We report the maximum zone-centre phonon frequency without LO shift, minimum optical phonon frequency and density of 9 crystals that contain caesium. The values were obtained from PET-OMAD-S calculations in UPET 0.3.1. The mean atomic mass follows from the formula alone and does not come from the calculations.

```
crystal	structure	max. phonon at Γ, no LO shift (cm⁻¹)	min. optical phonon at Γ (cm⁻¹)	mean atomic mass (u)	density (g/cm³)
CsLiS	P4/nmm	371.74	62.6	57	3.81
CsAg4Se3	P4/mmm	155.39	34.4	100	6.82
Cs2GeSnI6	P4/m	117.50	-92.0	122	4.78
Cs2AuPBr6	P4/mmm	215.77	-74.0	97	5.29
CsCuICl	P4/mmm	285.35	-132.0	90	3.95
Cs2AlCuCl6	P-3m1	348.30	18.7	57	3.61
CsKScAgCl6	F-43m	302.53	-40.6	54	3.30
Cs3LuBr6	Fm-3m	161.42	-50.9	105	4.01
CsGeI2Br	Pmmm	137.86	-88.9	108	4.81
```

Across the table, the maximum zone-centre phonon frequency without LO shift spans from 117.50 cm⁻¹ for Cs2GeSnI6 up to 371.74 cm⁻¹ for CsLiS. Crystals with a higher mean atomic mass tend to have a lower maximum zone-centre phonon frequency without LO shift. A departure from this pattern appears for CsLiS and CsKScAgCl6. The mean atomic mass is higher for CsLiS (57 u) than for CsKScAgCl6 (54 u), yet the maximum zone-centre phonon frequency without LO shift is higher for CsLiS (371.74 cm⁻¹) than for CsKScAgCl6 (302.53 cm⁻¹). The 3 crystals that contain chlorine have a mean maximum zone-centre phonon frequency without LO shift of 312.06 cm⁻¹, compared with 193.28 cm⁻¹ for the others. In the table, imaginary phonon frequencies are listed as negative values. Their presence means that the structure is unstable in the given arrangement.